We look at 15 point defects in crystals that contain molybdenum. Their outward shift of the neighbours and density of states near the Fermi level were calculated with r2SCAN. The code was VASP 6.6.1.

\begin{tabular}{lrrrr}
\hline
crystal & crystal structure & defect & mean outward shift of neighbours (Å) & DOS within 0.4 eV of the Fermi level (states/eV per atom) \\
\hline
W4MoSi10 & Immm & W vacancy (site 1 of 2), cell of 29 atoms & -0.045 & 0.14 \\
Al5Mo & P6\_322 & Al-on-Mo antisite, cell of 48 atoms & 0.047 & 0.27 \\
Al5CuWMo & P4/mmm & Al-on-W antisite, cell of 32 atoms & 0.008 & 0.27 \\
TaNbAl12Mo2 & Pmmm & Al vacancy (site 2 of 6), cell of 31 atoms & -0.043 & 0.28 \\
W3MoSi6Ge2 & Pm & Si vacancy (next to 4 Ge, 1 Mo, 1 Si and 4 W), cell of 23 atoms & -0.026 & 0.36 \\
MoSiC2 & P3m1 & Mo vacancy (site 1 of 2), cell of 31 atoms & 0.049 & 0.41 \\
Ta2WMoP4 & Cm & Mo-on-Ta antisite (site 1 of 2), cell of 24 atoms & -0.021 & 0.42 \\
TaMoC2 & P-6m2 & Ta vacancy, cell of 35 atoms & 0.110 & 0.43 \\
MoB2 & P6/mmm & B vacancy, cell of 23 atoms & -0.019 & 0.44 \\
W7Mo & P-4m2 & Mo vacancy, cell of 31 atoms & -0.032 & 0.48 \\
Nb2W2Mo & I4/mmm & W-on-Mo antisite, cell of 25 atoms & 0.006 & 0.51 \\
WMoSiC & P3m1 & W vacancy, cell of 35 atoms & 0.098 & 0.52 \\
RuMoN2 & P6\_3/mmc & Ru vacancy, cell of 31 atoms & 0.006 & 0.62 \\
OsMo3 & Pm-3n & Os-on-Mo antisite, cell of 32 atoms & -0.005 & 0.91 \\
PtIrMo6 & Pm-3 & Mo vacancy, cell of 31 atoms & -0.062 & 0.98 \\
\hline
\end{tabular}

There is no clear link between density of states near the Fermi level and outward shift of the neighbours in these data. The Mo vacancy in PtIrMo6 has the highest density of states near the Fermi level, at 0.98 states/eV per atom. The W vacancy in W4MoSi10 has the lowest, at 0.14 states/eV per atom.